## Table: mean nearest-neighbour distance, net spin moment per atom, formation energy and density, crystals that contain strontium

Below are 7 crystals that contain strontium with their mean nearest-neighbour distance, net spin moment per atom, formation energy and density. All values were calculated in GPAW 26.7.0 at the PBEsol level.

```
crystal    structure  mean nearest-neighbour distance (Å)  net moment per atom (μB)  formation energy (eV/atom)  density (g/cm³)
BaSrRuO4        I4mm                               2.1538                     0.072                       -2.14             6.56
Sr2CuSeO6       I4/m                               1.9940                     0.100                       -1.68             5.88
SrCaRu2O6      I-42m                               2.0649                     0.313                       -1.86             6.12
BaSrRu2O6     P4/mmm                               2.1269                     0.343                       -1.84             7.07
Sr2ZrRuO6     P4/mmm                               2.1486                     0.142                       -2.58             5.94
Sr2FePbO6       I4/m                               2.0607                     0.339                       -1.87             6.88
SrTiCuH6       F-43m                               1.8998                     0.117                       -0.04             3.35
```

Most crystals with a larger mean nearest-neighbour distance have a lower formation energy, but the trend is not strict. Compare BaSrRu2O6 with Sr2FePbO6: BaSrRu2O6 has the larger mean nearest-neighbour distance (2.1269 Å against 2.0607 Å) but the higher formation energy (-1.84 eV/atom against -1.87 eV/atom). The 4 crystals that contain ruthenium have a mean formation energy of -2.10 eV/atom, the others one of -1.20 eV/atom. Of all entries, SrTiCuH6 shows the highest formation energy (-0.04 eV/atom) and Sr2ZrRuO6 the lowest (-2.58 eV/atom).

These calculations do not show whether all of these crystals can be made. Some exist only on paper.